**Films with (11-20) faces compared by ionisation energy, surface energy, mean nearest-neighbour distance and electron affinity**

Using PBEsol in the unnamed plane-wave code, we obtained the ionisation energy, surface energy, mean nearest-neighbour distance and electron affinity of 9 films with (11-20) faces. The table shows them.

```json
[
  {"crystal": "KClO3(11-20)", "crystal structure": "R3m", "film": "11.4 Å", "ionisation energy (eV)": 6.5, "surface energy (J/m²)": 0.13, "mean nearest-neighbour distance (Å)": 1.7549, "electron affinity (eV)": 1.22},
  {"crystal": "Li5NCl2(11-20)", "crystal structure": "R-3m", "film": "3.6 Å", "ionisation energy (eV)": 3.0, "surface energy (J/m²)": 0.39, "mean nearest-neighbour distance (Å)": 2.0425, "electron affinity (eV)": 1.92},
  {"crystal": "KBrO3(11-20)", "crystal structure": "R3m", "film": "5.9 Å", "ionisation energy (eV)": 6.6, "surface energy (J/m²)": 0.16, "mean nearest-neighbour distance (Å)": 1.8778, "electron affinity (eV)": 2.13},
  {"crystal": "Sr2Au2AsP(11-20)", "crystal structure": "P-6m2", "film": "11.0 Å", "ionisation energy (eV)": 3.8, "surface energy (J/m²)": 0.89, "mean nearest-neighbour distance (Å)": 2.6789, "electron affinity (eV)": 3.71},
  {"crystal": "Al2TeC(11-20)", "crystal structure": "R3m", "film": "9.1 Å", "ionisation energy (eV)": 4.5, "surface energy (J/m²)": 0.53, "mean nearest-neighbour distance (Å)": 2.0999, "electron affinity (eV)": 4.03},
  {"crystal": "ZnCdSeS(11-20)", "crystal structure": "R3m", "film": "8.0 Å", "ionisation energy (eV)": 5.8, "surface energy (J/m²)": 0.29, "mean nearest-neighbour distance (Å)": 2.3760, "electron affinity (eV)": 4.09},
  {"crystal": "InCuO2(11-20)", "crystal structure": "R3m", "film": "6.9 Å", "ionisation energy (eV)": 4.7, "surface energy (J/m²)": 0.77, "mean nearest-neighbour distance (Å)": 1.9471, "electron affinity (eV)": 4.63},
  {"crystal": "AlAgS2(11-20)", "crystal structure": "P3m1", "film": "5.2 Å", "ionisation energy (eV)": 5.5, "surface energy (J/m²)": 0.66, "mean nearest-neighbour distance (Å)": 2.3293, "electron affinity (eV)": 4.65},
  {"crystal": "Al3In2Sb5(11-20)", "crystal structure": "R3m", "film": "6.7 Å", "ionisation energy (eV)": 4.8, "surface energy (J/m²)": 0.55, "mean nearest-neighbour distance (Å)": 2.6924, "electron affinity (eV)": 4.76}
]
```

The mean nearest-neighbour distance is largest for Al3In2Sb5(11-20), at 2.6924 Å, and smallest for KClO3(11-20), at 1.7549 Å. Mean nearest-neighbour distance and electron affinity mostly rise together. A larger mean nearest-neighbour distance usually comes with a larger electron affinity. Compare Sr2Au2AsP(11-20) with InCuO2(11-20). The mean nearest-neighbour distance of Sr2Au2AsP(11-20) is larger, at 2.6789 Å against 1.9471 Å. But its electron affinity is smaller, at 3.71 eV against 4.63 eV.